**Crystals that contain hafnium: mean nearest-neighbour distance and density**

This brief covers 9 crystals that contain hafnium. Their mean nearest-neighbour distance and density were calculated with PET-MAD-S 1.6, run in UPET. The mean atomic mass is not a calculated result but follows from the formula.

```
crystal    structure  mean nearest-neighbour distance (Å)  density (g/cm³)  mean atomic mass (u)
Hf2VCN2         Immm                               2.1978             11.3                  74.7
ZrHf2RuN4       Pmmm                               2.2138             11.1                  75.7
ZrHfN           Cmmm                               2.2371             10.0                  94.6
HfTiC2          R-3m                               2.2294              9.1                  62.6
Zr2HfN2         P2/m                               2.2845              8.9                  77.8
HfCoNiSi2      I-4m2                               2.3602              8.9                  70.5
HfNb7C2N6       Pmm2                               2.2146              8.8                  58.6
BaSrHf2O6      Fm-3m                               2.2450              7.9                  67.8
Hf3P4           C2/m                               2.5678              7.8                  94.2
```

Where the density is higher, the mean nearest-neighbour distance is mostly smaller. Compare ZrHfN with HfNb7C2N6: the density is 10.0 g/cm³ against 8.8 g/cm³, so higher for ZrHfN, while the mean nearest-neighbour distance of ZrHfN is larger, 2.2371 Å against 2.2146 Å.